Worked example: lattice parameter a, Fermi velocity and formation energy of crystals of space group R-3m that contain nitrogen

The table below lists the lattice parameter a, Fermi velocity and formation energy of 9 crystals of space group R-3m that contain nitrogen. All values were calculated with PW91 in SIESTA.

| crystal | a (Å) | mean Fermi velocity (×10⁵ m/s) | formation energy (eV/atom) |
|---|---|---|---|
| In2TeN | 3.83 | 6.75 | 0.207 |
| In2SeN | 3.74 | 9.22 | -0.013 |
| In2SN | 3.65 | 9.18 | -0.081 |
| NbMoN2 | 3.14 | 5.24 | -0.747 |
| ZrWN2 | 3.20 | 5.99 | -1.066 |
| ZrMoN2 | 3.21 | 4.63 | -1.213 |
| HfNbN2 | 3.18 | 8.21 | -1.622 |
| ZrNbN2 | 3.20 | 8.13 | -1.636 |
| TiNbN2 | 3.06 | 7.05 | -1.637 |

The largest lattice parameter a in the table is found for In2TeN (3.83 Å), and the smallest lattice parameter a for TiNbN2 (3.06 Å). It can be seen that lattice parameter a and formation energy mostly rise together: the crystals with a larger lattice parameter a usually have a higher formation energy. Not all crystals follow the trend, as ZrNbN2 and NbMoN2 show. The lattice parameter a is larger for ZrNbN2 (3.20 Å versus 3.14 Å), but the formation energy of ZrNbN2, -1.636 eV/atom, is lower than that of NbMoN2, -0.747 eV/atom. The series In2SN 3.65 Å, In2SeN 3.74 Å, In2TeN 3.83 Å shows what happens when one element is moved down its group of the periodic table: the lattice parameter a increases at every step. The 3 crystals that contain indium have a mean lattice parameter a of 3.74 Å. For the others, a mean of 3.17 Å is found.